Crystals of space group R-3m: maximum zone-centre phonon frequency without LO shift, band gap and volume per atom

The table below lists the maximum zone-centre phonon frequency without LO shift, band gap and volume per atom of 9 crystals of space group R-3m. All values were calculated with PBEsol in GPAW.

| crystal | max. phonon at Γ, no LO shift (cm⁻¹) | band gap (eV) | volume per atom (Å³) |
|---|---|---|---|
| AlCu | 308 | 0.000 | 13.363 |
| NaCu3O2 | 664 | 1.280 | 14.410 |
| BaZrN2 | 561 | 0.000 | 15.568 |
| ZrTaGe2 | 255 | 0.000 | 18.620 |
| TlSbS2 | 236 | 0.000 | 24.704 |
| NaP3 | 741 | 0.744 | 30.396 |
| NaSbTe2 | 164 | 0.660 | 30.759 |
| PbBi | 74 | 0.000 | 32.717 |
| K4TeSe | 127 | 2.023 | 40.027 |

When the crystals are compared, those with a higher maximum zone-centre phonon frequency without LO shift usually show a smaller volume per atom, though there may be exceptions. NaP3 and AlCu go against this tendency. NaP3 has the higher maximum zone-centre phonon frequency without LO shift of the two (741 cm⁻¹ against 308 cm⁻¹), but its volume per atom (30.396 Å³) is larger than that of AlCu (13.363 Å³). Among these crystals, the maximum zone-centre phonon frequency without LO shift is highest for NaP3 (741 cm⁻¹) and lowest for PbBi (74 cm⁻¹).